Listed here are 13 crystals that contain cadmium together with their mean nearest-neighbour distance and density. The calculations used PET-OMat-S as implemented in UPET. Mean atomic masses come straight from the formulas, not from the calculations.

| crystal | structure | mean nearest-neighbour distance (Å) | density (g/cm³) | mean atomic mass (u) |
|---|---|---|---|---|
| Zn3Cd2TeS4 | Imm2 | 2.45 | 4.644 | 67.7 |
| MgCdTe2 | P4/mmm | 3.03 | 5.829 | 98.0 |
| Cd2Au3Pd2Si3 | P2/m | 2.59 | 10.278 | 111.3 |
| Al9CdCoMo | P-6m2 | 2.61 | 4.215 | 42.5 |
| CdSnTeS | P4/mmm | 2.89 | 5.955 | 97.7 |
| CdIr4 | R-3m | 2.73 | 19.011 | 176.3 |
| InCd3 | Cu3Au type | 3.25 | 7.747 | 113.0 |
| Cd2SeS | P-4m2 | 2.61 | 4.984 | 84.0 |
| CdCo2Ge | Heusler | 2.60 | 9.249 | 75.7 |
| Cd4Te2SeS | I-42m | 2.68 | 5.292 | 102.0 |
| YCd4BiO4 | P4/mmm | 2.36 | 7.039 | 81.2 |
| MgCdHg2Te3S | Pmm2 | 2.72 | 5.990 | 119.1 |
| Mg7CdO8 | P2/m | 2.13 | 4.181 | 25.7 |

Crystals with a higher mean atomic mass mostly have a larger mean nearest-neighbour distance as well. Compare Cd2Au3Pd2Si3 with CdSnTeS. Cd2Au3Pd2Si3 has the higher mean atomic mass, 111.3 u against 97.7 u, and still its mean nearest-neighbour distance of 2.59 Å is smaller than the 2.89 Å of CdSnTeS. The largest mean nearest-neighbour distance in the table belongs to InCd3, at 3.25 Å, and the smallest to Mg7CdO8, at 2.13 Å. Cd2Au3Pd2Si3 and InCd3 have nearly the same mean atomic mass, 111.3 u and 113.0 u, but clearly different mean nearest-neighbour distances, 2.59 Å and 3.25 Å.